Values of minimum direct gap, density and volume per atom obtained for crystals that contain indium

Using CP2K 2026.2 with PBE, the minimum direct gap, density and volume per atom were computed for 8 crystals that contain indium. The table below summarises the results.

```
crystal,minimum direct gap (eV),density (g/cm³),volume per atom (Å³)
Al2InBN4 (P3m1),1.07,4.53,10.797
AlInO3 (R3),2.43,5.39,11.696
Al2InN3 (I-4m2),1.68,4.74,12.307
Al2InN3 (P3m1),1.11,4.69,12.428
AlIn3O6 (Cm),0.84,6.02,12.896
GaInAg2O4 (P2/m),0.25,6.88,14.015
AlIn2N3 (Imm2),0.47,5.84,14.160
In2O3 (P-42_1c),0.74,5.69,16.212
```

Of the crystals in the table, In2O3 had the largest volume per atom, at 16.212 Å³, and Al2InBN4 the smallest, at 10.797 Å³. On the whole, where the volume per atom was larger, the minimum direct gap was smaller.

Compared with Al2InBN4, Al2InN3 (I-4m2) had a larger volume per atom, 12.307 Å³ against 10.797 Å³, and yet a larger minimum direct gap, 1.68 eV against 1.07 eV, contrary to the tendency. A further exception was In2O3: its volume per atom of 16.212 Å³ was larger than that of GaInAg2O4 (14.015 Å³), yet its minimum direct gap (0.74 eV) was larger than the 0.25 eV found for GaInAg2O4. With PBE, calculated volumes generally exceed measured ones by a small amount, so the densities come out somewhat low.